**Overview of the calculated gap between filled and empty levels and maximum shift of a host atom of point defects in crystals that contain sulfur**

The table collects the calculated gap between filled and empty levels and maximum shift of a host atom of 9 point defects in crystals that contain sulfur, obtained with GFN1-xTB as implemented in tblite 0.8.0.

| crystal | crystal structure | defect | gap between filled and empty levels (eV) | max. shift of a host atom (Å) |
|---|---|---|---|---|
| MoSeS | P-6m2 | Li interstitial, cell of 37 atoms | 0.00 | 1.475 |
| W2SeS3 | P3m1 | F interstitial, cell of 25 atoms | 0.00 | 0.987 |
| Mo2SeS3 | Pmm2 | Se interstitial, cell of 25 atoms | 0.31 | 0.937 |
| WMo3S8 | Imm2 | S interstitial, cell of 25 atoms | 0.76 | 0.801 |
| W4Se7S | P3m1 | Cu interstitial, cell of 37 atoms | 0.00 | 0.507 |
| WS2 | P6_3/mmc | O interstitial, +2% biaxial strain in the (0001) plane, cell of 25 atoms | 0.98 | 0.369 |
| WSeS | P-3m1 | Se vacancy (site 2 of 2), cell of 35 atoms | 0.62 | 0.157 |
| Pt4Se7S | – | Pt-on-Se antisite (site 1 of 5), sheet, cell of 24 atoms | 1.03 | 0.034 |
| WMoSe2S2 | P3m1 | W-on-Mo antisite (next to 6 Se), cell of 36 atoms | 1.04 | 0.032 |

Crystals with a larger maximum shift of a host atom tend to have a smaller gap between filled and empty levels. Counter to the trend, the Se interstitial in Mo2SeS3 shows a gap between filled and empty levels of 0.31 eV, which is larger than the 0.00 eV found for the Cu interstitial in W4Se7S, even though the Se interstitial in Mo2SeS3 has the larger maximum shift of a host atom (0.937 Å against 0.507 Å).